The mean nearest-neighbour distance, Poisson's ratio, density and band gap of 10 crystals that contain beryllium are listed below. They were computed with the unnamed code, using r2SCAN.

| crystal | structure | mean nearest-neighbour distance (Å) | Poisson's ratio | density (g/cm³) | band gap (eV) |
|---|---|---|---|---|---|
| BeCdHgSe3 | P3m1 | 2.4382 | 0.36 | 6.20 | 0.6 |
| BeCu3S4 | P-43m | 2.1471 | 0.34 | 4.13 | 0.0 |
| BePd | CsCl type | 2.4359 | 0.34 | 8.61 | 0.0 |
| BaBe3O4 | P-62c | 1.7292 | 0.26 | 4.39 | 4.8 |
| ZnBe3SeS3 | R3m | 2.1585 | 0.24 | 3.39 | 2.0 |
| MgBe7C4 | P-43m | 1.9171 | 0.19 | 2.48 | 1.3 |
| BeSeO4 | I-4 | 1.6275 | 0.16 | 3.27 | 5.2 |
| ZrBe5 | P6/mmm | 2.2511 | 0.14 | 3.63 | 0.0 |
| BeSO4 | I-4 | 1.4972 | 0.12 | 2.50 | 7.9 |
| Be2C | antifluorite | 1.8710 | 0.08 | 2.47 | 1.5 |

- As a tendency, the density is higher in crystals whose Poisson's ratio is higher. This does not hold for every pair.
- Compare MgBe7C4 with ZrBe5. The Poisson's ratio is higher for MgBe7C4 (0.19) than for ZrBe5 (0.14). Still, the density of MgBe7C4 is lower, at 2.48 g/cm³ against 3.63 g/cm³.
- Of all crystals in the table, BeCdHgSe3 has the highest Poisson's ratio, at 0.36. The lowest Poisson's ratio belongs to Be2C, at 0.08.